The values in the following table are work function and maximum atomic spin moment for 8 films with (11-20) faces, all computed with PBEsol in SIESTA. These calculations start from structures relaxed earlier with PBE.

| crystal | crystal structure | film | work function (eV) | max. spin moment of an atom (μB) |
|---|---|---|---|---|
| CoCu(11-20) | WC type | 5.0 Å | 4.22 | 1.9 |
| BaMnO3(11-20) | P6_3/mmc | 11.5 Å | 4.12 | 2.6 |
| FeSb(11-20) | NiAs type | 8.0 Å | 4.34 | 2.5 |
| CrSb(11-20) | NiAs type | 4.0 Å | 5.10 | 3.3 |
| FePd(11-20) | R-3m | 5.4 Å | 4.28 | 3.2 |
| CrTe(11-20) | NiAs type | 8.2 Å | 4.34 | 4.2 |
| CoNiRu(11-20) | P3m1 | 3.9 Å | 4.18 | 1.8 |
| CrAgSe2(11-20) | R3m | 5.6 Å | 5.12 | 3.4 |

CrTe(11-20) has the largest maximum atomic spin moment here, at 4.2 μB, and CoNiRu(11-20) the smallest, at 1.8 μB. In most pairs of crystals, the one with the larger work function also has the larger maximum atomic spin moment. For CoCu(11-20) and BaMnO3(11-20) the order is different: CoCu(11-20) has the larger work function (4.22 eV versus 4.12 eV), while its maximum atomic spin moment (1.9 μB) is smaller than that of BaMnO3(11-20) (2.6 μB). The 3 crystals that contain chromium have a mean maximum atomic spin moment of 3.6 μB, the others one of 2.4 μB.